### Computed effective hole mass, band gap, formation energy and mean nearest-neighbour distance for crystals that contain scandium

All effective hole mass, band gap, formation energy and mean nearest-neighbour distance values for the 19 crystals that contain scandium below were calculated in the unnamed plane-wave code at the PBE level.

| crystal | structure | hole mass (mₑ) | band gap (eV) | formation energy (eV/atom) | mean nearest-neighbour distance (Å) |
|---|---|---|---|---|---|
| Sc3BN4 | Cmc2_1 | 1.2 | 0.8 | -1.3163 | 1.866 |
| ScAlO3 | C2/c | 0.9 | 4.0 | -3.1483 | 1.925 |
| Sc2TaNbO8 | C2 | 2.3 | 3.3 | -3.0797 | 1.943 |
| YScAl2O6 | R32 | 1.0 | 4.0 | -3.1964 | 1.949 |
| Sc2Al3InN6 | P3m1 | 0.6 | 1.6 | -1.1100 | 1.978 |
| Sc3AlGa2N6 | Cm | 0.8 | 2.4 | -1.1424 | 1.987 |
| Sc2AlInO6 | R3 | 1.7 | 3.6 | -2.8299 | 1.997 |
| Sc4Ti3O12 | R-3 | 1.0 | 2.6 | -3.2345 | 2.001 |
| KSc2TaO6 | P4mm | 1.9 | 1.9 | -2.8467 | 2.079 |
| Sc2Al2InN5 | Cm | 0.6 | 1.7 | -1.0480 | 2.090 |
| Sc2AlGaInN5 | Cm | 0.5 | 1.7 | -0.8386 | 2.106 |
| Sc6Al3GaN10 | Amm2 | 0.3 | 0.4 | -1.3708 | 2.129 |
| Sc3AlGaN5 | Imm2 | 0.4 | 0.9 | -1.3150 | 2.146 |
| Y2Sc3InN6 | Pm | 0.4 | 1.1 | -1.3605 | 2.164 |
| Sc3AlN4 | C2/m | 0.4 | 0.3 | -1.6415 | 2.175 |
| ScBiO3 | R32 | 0.8 | 2.2 | -2.2628 | 2.182 |
| Sc5InN6 | P2/m | 0.4 | 0.6 | -1.5025 | 2.246 |
| ScInN2 | Fd-3m | 0.6 | 1.6 | -0.7412 | 2.286 |
| ScTlTeSe | R3m | 0.2 | 0.5 | -1.0823 | 2.956 |

Taken separately, the 7 crystals that contain oxygen average 3.1 eV in band gap, and the rest average 1.1 eV. There is a general tendency for the band gap to be larger in crystals whose effective hole mass is larger. This is not without exceptions. Sc3BN4, whose effective hole mass of 1.2 mₑ is larger than that of Sc2Al2InN5 (0.6 mₑ), has a band gap of 0.8 eV, which is smaller than the 1.7 eV of Sc2Al2InN5. KSc2TaO6 and ScAlO3 likewise depart from the tendency, since KSc2TaO6 has the larger effective hole mass (1.9 mₑ versus 0.9 mₑ) while its band gap of 1.9 eV is smaller than the 4.0 eV found for ScAlO3.